# Calculated lattice parameter a, bulk modulus, Young's modulus and longitudinal speed of sound of crystals of space group Fm-3m that contain oxygen

In this exercise we examine 8 crystals of space group Fm-3m that contain oxygen. The table reports their lattice parameter a, bulk modulus, Young's modulus and longitudinal speed of sound, each calculated with PET-OMat-S as implemented in UPET 0.3.1.

| crystal | a (Å) | bulk modulus (GPa) | Young's modulus (GPa) | longitudinal speed of sound (km/s) |
|---|---|---|---|---|
| Ba2LaFeO6 | 8.4985 | 100.1 | 132.4 | 5.3 |
| SrCaTi2O6 | 7.8323 | 170.2 | 260.7 | 8.4 |
| KBaTi2O6 | 8.0064 | 148.2 | 228.6 | 7.5 |
| Ba2TiMoO6 | 8.1639 | 151.8 | 223.8 | 6.6 |
| Ba2TiSnO6 | 8.2225 | 145.2 | 222.6 | 6.4 |
| LaAl2FeO6 | 7.4993 | 173.4 | 218.8 | 7.3 |
| Ba2LuNbO6 | 8.4588 | 139.2 | 213.7 | 6.0 |
| Ba2MgTeO6 | 8.2406 | 109.7 | 169.3 | 5.7 |

A higher bulk modulus is generally accompanied by a smaller lattice parameter a in this table. One exception is Ba2TiMoO6. Its bulk modulus of 151.8 GPa exceeds the 148.2 GPa of KBaTi2O6, while its lattice parameter a, at 8.1639 Å, is larger than that of KBaTi2O6, at 8.0064 Å. The lattice parameter a ranges from 7.4993 Å for LaAl2FeO6 to 8.4985 Å for Ba2LaFeO6. Calculations of this kind leave open whether every one of these crystals can be made, and some of them exist only on paper.